We calculate the volume per atom and extinction coefficient at 193 nm of 11 crystals of space group I-42m with r2SCAN, using VASP 6.6.1, and collect the values in the table below.

| crystal | volume per atom (Å³) | extinction coefficient at 193 nm |
|---|---|---|
| ZnIn2SnSb4 | 33.4 | 2.13 |
| Cu2HgGeTe4 | 28.7 | 2.07 |
| CdCu2SnSe4 | 24.6 | 1.88 |
| ZnBeSn2As4 | 23.8 | 2.48 |
| Mg2InAgS4 | 23.5 | 1.39 |
| GaInAu2S4 | 22.6 | 1.76 |
| Mg2GaAgS4 | 22.0 | 1.22 |
| ZnCu2SiSe4 | 21.1 | 1.78 |
| Li2GaInS4 | 21.1 | 1.19 |
| Cu2HgGeS4 | 19.9 | 1.39 |
| ZnCu2GeS4 | 18.5 | 1.55 |

A higher extinction coefficient at 193 nm tends to go with a larger volume per atom in this table. ZnCu2SiSe4 departs from this tendency: its extinction coefficient at 193 nm is higher than that of Mg2InAgS4 (1.78 against 1.39), yet its volume per atom is smaller (21.1 Å³ against 23.5 Å³). Likewise, ZnCu2GeS4 reaches a higher extinction coefficient at 193 nm than Mg2GaAgS4, 1.55 compared with 1.22, while its volume per atom is smaller, with 18.5 Å³ for ZnCu2GeS4 and 22.0 Å³ for Mg2GaAgS4. ZnIn2SnSb4 has the largest volume per atom in the table, at 33.4 Å³, and ZnCu2GeS4 the smallest, at 18.5 Å³. For the 3 crystals that contain tin, the mean volume per atom comes to 27.3 Å³. The remaining crystals average 22.2 Å³.